**Minimum direct gap, electron affinity and ionisation energy of films that contain sulfur**

The table lists the minimum direct gap, electron affinity and ionisation energy of 9 films that contain sulfur. All values were calculated with PBEsol+D3 in SIESTA. A separate method, PBEsol, was used earlier to relax the structures.

| crystal | crystal structure | film | minimum direct gap (eV) | electron affinity (eV) | ionisation energy (eV) |
|---|---|---|---|---|---|
| MgZnCd2S4(010) | Cm | 10.0 Å | 2.38 | 3.808 | 6.2 |
| K2SBr2O5(11-20) | – | 12 Å, S at the surface | 3.23 | 3.122 | 6.2 |
| LiAlS2(11-20) | P3m1 | 7.5 Å | 2.70 | 3.386 | 6.0 |
| MgZn4S5(100) | I-4 | 12.8 Å | 1.71 | 4.191 | 5.9 |
| InAgS2(110) | I-42d | 8.2 Å | 1.37 | 4.488 | 5.9 |
| Zn2CdSe2S(11-20) | P3m1 | 4.0 Å | 2.66 | 3.174 | 5.8 |
| CuBiS2(100) | Pnma | 15.4 Å | 0.60 | 4.261 | 4.5 |
| Mg3ZnS4(11-20) | R-3m | 5.5 Å | 0.38 | 4.001 | 4.3 |
| CsLuS2(11-20) | P6_3/mmc | 7.9 Å | 2.43 | 1.513 | 3.9 |

On the whole, the electron affinity is smaller in crystals whose minimum direct gap is larger. The trend is not without exceptions. One exception is LiAlS2(11-20) compared with CsLuS2(11-20): LiAlS2(11-20) has the larger minimum direct gap of the two (2.70 eV against 2.43 eV), yet its electron affinity is larger (3.386 eV against 1.513 eV).